Results for films that contain silicon: density of states near the Fermi level and mean nearest-neighbour distance

This table gives the density of states near the Fermi level and mean nearest-neighbour distance of 9 films that contain silicon. All values were calculated with PBE using VASP 6.6.1.

| crystal | crystal structure | film | DOS within 0.2 eV of the Fermi level (states/eV per atom) | mean nearest-neighbour distance (Å) |
|---|---|---|---|---|
| TiNiSi2(100) | Pmn2_1 | 7.6 Å | 0.474 | 2.4028 |
| HfSi2(001) | Cmcm | 5.5 Å | 0.478 | 2.5381 |
| Co2NiSi6(11-20) | P-3m1 | 7.6 Å | 0.556 | 2.3137 |
| Ni4Si2GeSn(001) | – | 12 Å, Sn at the surface | 0.425 | 2.3338 |
| CoPtSi2(001) | P2_1 | 14.4 Å | 0.358 | 2.3610 |
| TiNbSi2(100) | Immm | 3.6 Å | 1.154 | 2.5412 |
| InNi4HgSi2(110) | – | 8 Å, In at the surface | 0.617 | 2.4399 |
| ScTaRu2Si2(100) | Pmn2_1 | 4.0 Å | 0.702 | 2.4732 |
| W2MoSi6(100) | Fmmm | 6.8 Å | 0.687 | 2.5507 |

The density of states near the Fermi level ranges from 0.358 states/eV per atom for CoPtSi2(001) to 1.154 states/eV per atom for TiNbSi2(100). Looking at the densities of states near the Fermi level and mean nearest-neighbour distances together, a higher density of states near the Fermi level is mostly accompanied by a larger mean nearest-neighbour distance. This does not hold for Co2NiSi6(11-20) and TiNiSi2(100). Although the density of states near the Fermi level of Co2NiSi6(11-20) is higher (0.556 states/eV per atom compared with 0.474 states/eV per atom), its mean nearest-neighbour distance of 2.3137 Å is smaller than the 2.4028 Å of TiNiSi2(100).